Table of transverse speed of sound, Poisson's ratio and formation energy for crystals that contain tin

Below are 6 crystals that contain tin. For each, the transverse speed of sound, Poisson's ratio and formation energy were calculated. The calculations used MACE-MPA-0 in MACE.

| crystal | structure | transverse speed of sound (km/s) | Poisson's ratio | formation energy (eV/atom) |
|---|---|---|---|---|
| HfSnO3 | R3m | 2.7 | 0.31 | −2.70 |
| Si4Ge4Sn3Pb | Cm | 2.1 | 0.33 | 0.13 |
| GeSnS4 | I-4 | 1.8 | 0.24 | −0.33 |
| Ba3SnO | Pm-3m | 2.1 | 0.25 | −1.45 |
| GeSn4C3 | P-43m | 2.5 | 0.33 | 0.69 |
| Ni3SnBi | P-6m2 | 2.1 | 0.32 | 0.01 |

- In formation energy, GeSn4C3 leads the table with 0.69 eV/atom. HfSnO3 comes last with −2.70 eV/atom.
- The Poisson's ratio tends to follow the formation energy. It is mostly higher where the formation energy is higher.
- Check GeSnS4 and HfSnO3 for yourself. GeSnS4 has the higher formation energy (−0.33 eV/atom, against −2.70 eV/atom for HfSnO3), yet its Poisson's ratio (0.24) is lower than that of HfSnO3 (0.31).
- 3 crystals in the table contain germanium. Their mean formation energy is 0.16 eV/atom. The others average −1.38 eV/atom.